Calculated values of density and maximum zone-centre phonon frequency without LO shift for 11 crystals that contain tellurium follow. Method: PET-MAD-S 1.6. Program: UPET.

| crystal | structure | density (g/cm³) | max. phonon at Γ, no LO shift (cm⁻¹) |
|---|---|---|---|
| HfTeH2O6 | R-3 | 7.39 | 1378.0 |
| CrWTeO9 | P3m1 | 5.43 | 1007.0 |
| Sr3Te2O9 | R-3c | 5.72 | 759.6 |
| Cs2SiTe4 | P-1 | 4.26 | 407.4 |
| MoTeS6 | P4/mmm | 2.98 | 405.3 |
| SrAl4PbTe8 | P422 | 5.10 | 362.0 |
| TeS2 | P4_32_12 | 3.92 | 351.8 |
| MgInTe2I | P2/m | 5.21 | 268.8 |
| Y3AgAs2Te2 | P-4m2 | 5.14 | 242.8 |
| GaIn3Te4 | I422 | 5.97 | 183.8 |
| Na2Au2TeSe | P4mm | 7.57 | 162.5 |

Sorting by the maximum zone-centre phonon frequency without LO shift gives no recognizable order in the density. Averaged over the 3 crystals that contain oxygen, the maximum zone-centre phonon frequency without LO shift is 1048.2 cm⁻¹. Averaged over the others, it is 298.1 cm⁻¹.

These calculations do not show whether all of these crystals can be made. Some exist only on paper.